### Calculated minimum direct gaps for crystals of space group P3m1

This table covers 8 crystals of space group P3m1. The columns give minimum direct gaps, calculated with LDA (VWN) using FLEUR. The crystal structures were relaxed beforehand with PBE. Unlike the other columns, the mean atomic mass follows from the formula and was not calculated.

```
crystal   minimum direct gap (eV)  mean atomic mass (u)
ZnPbS2                        1.5                    84
LuYO3                         4.0                    62
LaYO3                         4.3                    55
LaY2ScO6                      3.6                    46
Mg2SeS                        2.5                    40
HfSi5C6                       1.1                    33
ZrSi5C6                       0.9                    25
TiSi5C6                       1.3                    22
```

Of all entries, LaYO3 has the largest minimum direct gap (4.3 eV). ZrSi5C6 has the smallest (0.9 eV). Sorting by the minimum direct gap roughly sorts the crystals by the mean atomic mass as well, in the same direction. One exception involves LaYO3 and ZnPbS2. Of the two, LaYO3 has the larger minimum direct gap, 4.3 eV to 1.5 eV. Its mean atomic mass, at 55 u, is lower than the 84 u of ZnPbS2. For the 3 crystals that contain oxygen, the mean minimum direct gap is 4.0 eV. For the rest it is 1.5 eV.